This table contains 8 point defects in crystals that contain arsenic and their maximum shift of a host atom, maximum atomic spin moment and defect formation energy, each calculated with r2SCAN in the unnamed code.

| crystal | crystal structure | defect | max. shift of a host atom (Å) | max. spin moment of an atom (μB) | defect formation energy (eV) |
|---|---|---|---|---|---|
| In7As5P2 | R3m | As vacancy (site 2 of 5), cell of 41 atoms | 0.3 | 0.07 | 2.942 |
| RbAsF6 | R-3 | F vacancy, cell of 23 atoms | 0.2 | 0.12 | 4.272 |
| Ba2ZnAsN | P2_1/m | N interstitial, cell of 31 atoms | 0.6 | 0.22 | 0.696 |
| GaIn2SbAs2 | P3m1 | Sb vacancy (next to 3 Ga and 1 In), cell of 35 atoms | 2.9 | 0.07 | 2.561 |
| ScMnAsO | P4/nmm | Sc interstitial, cell of 33 atoms | 1.4 | 3.56 | 1.058 |
| GaAlAs2 | I-42d | Ga-on-As antisite, cell of 40 atoms | 0.1 | 0.27 | 2.989 |
| LuAsO4 | I4_1/amd | Lu vacancy, cell of 47 atoms | 0.2 | 0.25 | 17.378 |
| BAs | zinc blende | As vacancy, cell of 53 atoms | 0.1 | 0.10 | 5.452 |

Sorting by the maximum shift of a host atom does not bring the maximum atomic spin moment into any recognizable order.

Neutral defects are assumed throughout. The reference for exchanged atoms is the pure elements.